I calculated the band gap and effective hole mass for 16 crystals that contain antimony with mBJ, using VASP 6.6.1, and put the results in the table below. Before these calculations, the structures had been relaxed with r2SCAN, which is another method. The values for mean atomic mass follow from the formula alone and weren't calculated. Bear in mind that some of these crystals exist only on paper, and calculations like these don't show which ones can be made.

| crystal | structure | mean atomic mass (u) | band gap (eV) | hole mass (mₑ) |
|---|---|---|---|---|
| LaSc2SbO6 | R32 | 44.66 | 1.6 | 1.62 |
| AgSbS2 | C2/c | 73.44 | 1.7 | 1.41 |
| BiSbO4 | Cmmm | 65.79 | 1.9 | 0.82 |
| Al8In2Sb5P5 | Cm | 60.46 | 1.0 | 0.37 |
| Al8Sb3As2P3 | Pm | 51.49 | 1.3 | 0.30 |
| Al6Sb3As2P | Pm | 59.00 | 1.3 | 0.28 |
| Al6Sb5P | Pm | 66.81 | 1.2 | 0.25 |
| Al2GaSb2As | Imm2 | 73.69 | 1.1 | 0.21 |
| In6SbAsP4 | Cm | 84.12 | 0.9 | 0.18 |
| Al2Ga2Sb3As | R3m | 79.20 | 1.0 | 0.17 |
| AlIn2Sb3 | Imm2 | 103.65 | 0.8 | 0.14 |
| AlGaInSb3 | P3m1 | 96.13 | 0.5 | 0.13 |
| AlGaIn2Sb4 | P-4m2 | 101.67 | 0.7 | 0.12 |
| Ga3In4Sb4As3 | Cm | 98.59 | 0.4 | 0.09 |
| Ga3InSb4 | P-43m | 101.38 | 0.5 | 0.09 |
| GaIn4Sb5 | I-4 | 113.78 | 0.4 | 0.06 |

Split the table by whether the crystals contain indium: the 8 that do average 0.7 eV in band gap, the others 1.4 eV. Going up in effective hole mass, the band gap mostly goes up as well: a larger effective hole mass tends to come with a larger band gap.

Al8In2Sb5P5 and Al6Sb5P go against it. The effective hole mass of Al8In2Sb5P5 is larger than that of Al6Sb5P (0.37 mₑ and 0.25 mₑ), but the band gap of Al8In2Sb5P5 is smaller: 1.0 eV compared with 1.2 eV. The same thing happens with LaSc2SbO6 and BiSbO4. The effective hole mass of LaSc2SbO6 is larger than that of BiSbO4 (1.62 mₑ vs. 0.82 mₑ), yet its band gap is smaller (1.6 eV vs. 1.9 eV).